# Table of lattice parameter c, band gap, density and mean nearest-neighbour distance for crystals of space group I-4

This table covers 6 crystals of space group I-4. Its columns hold the lattice parameter c, band gap, density and mean nearest-neighbour distance, which we obtain from r2SCAN0 calculations in the unnamed code.

```
crystal     c (Å)  band gap (eV)  density (g/cm³)  mean nearest-neighbour distance (Å)
ZnCuAgSnS4  11.36          2.180             4.71                               2.3639
TiZnCuAgS4  10.97          2.602             4.21                               2.3205
ZnCuAgGeS4  11.22          2.617             4.55                               2.2911
ZnCuAgSiS4  11.14          3.416             4.21                               2.2351
SrCaTiPtO6   7.82          3.667             6.74                               2.0465
LaYV2O8     11.53          5.650             5.09                               1.8221
```

If we sort the crystals by band gap, we get exactly the reverse of their order by mean nearest-neighbour distance.